Elastic constant C33, elastic constant C11, longitudinal speed of sound and elastic constant C44 of crystals that contain ruthenium

Using UPET with PET-OMat-S, I obtained elastic constant C33, elastic constant C11, longitudinal speed of sound and elastic constant C44 for 10 crystals that contain ruthenium. These are listed in the table.

| crystal | structure | C33 (GPa) | C11 (GPa) | longitudinal speed of sound (km/s) | C44 (GPa) |
|---|---|---|---|---|---|
| Zr2RuN3 | P-3m1 | 369.1 | 459 | 7.431 | 157 |
| TiVMnRu | P4mm | 400.2 | 402 | 6.544 | 72 |
| Al7CuRu8 | I4/mmm | 282.2 | 347 | 6.314 | 129 |
| NiRhRu | P3m1 | 447.0 | 445 | 6.044 | 107 |
| Co5NiRu2 | P4/mmm | 230.3 | 343 | 5.679 | 163 |
| AgRu3 | I4/mmm | 340.9 | 331 | 5.645 | 129 |
| Co2RhRu | P4/mmm | 282.4 | 268 | 5.532 | 176 |
| FeRu6Sb | P4/mmm | 298.7 | 316 | 5.456 | 109 |
| Co3Cu5Ru2 | P-6m2 | 287.9 | 287 | 5.272 | 63 |
| HgRu2Si | P4/mmm | 217.6 | 295 | 4.678 | 65 |

The largest value of longitudinal speed of sound in this set, 7.431 km/s, is that of Zr2RuN3. The smallest, 4.678 km/s, is that of HgRu2Si. Crystals with a higher longitudinal speed of sound mostly have a higher elastic constant C11 as well. An exception is Co2RhRu: its longitudinal speed of sound (5.532 km/s) is higher than that of HgRu2Si (4.678 km/s), yet its elastic constant C11 (268 GPa) is lower than that of HgRu2Si (295 GPa).